## Mean nearest-neighbour distance and surface energy of films with (001) faces

The table below lists the mean nearest-neighbour distance and surface energy of 15 films with (001) faces, all calculated with MEAM in LAMMPS.

```
crystal,crystal structure,film,mean nearest-neighbour distance (Å),surface energy (J/m²)
Co(001),Fd-3m,5.9 Å,2.324,2.04
Ag(001),fcc,10.1 Å,2.840,0.97
Al(001),fcc,18.1 Å,2.860,0.85
Ni3Pt2(001),C2/m,8.3 Å,2.483,2.04
Rh(001),fcc,9.4 Å,2.687,2.91
PtMo(001),Pmma,9.8 Å,2.720,2.14
Mo(001),bcc,9.5 Å,2.723,2.94
Ni3Pt(001),C2/c,5.5 Å,2.497,1.93
Fe2Co(001),Fmmm,6.0 Å,2.429,2.41
Ti(001),fcc,16.2 Å,2.864,2.48
MnFe2Co2(001),C2/m,9.1 Å,2.395,2.18
Cu2Pt(001),Immm,11.9 Å,2.548,1.30
Cu(001),fcc,7.1 Å,2.512,1.36
Ni(001),fcc,10.4 Å,2.476,1.94
Pt2Mo(001),Immm,12.5 Å,2.706,2.66
```

The largest mean nearest-neighbour distance in the table belongs to Ti(001), at 2.864 Å, and the smallest mean nearest-neighbour distance to Co(001), at 2.324 Å. There is no obvious trend linking surface energy to mean nearest-neighbour distance among these crystals.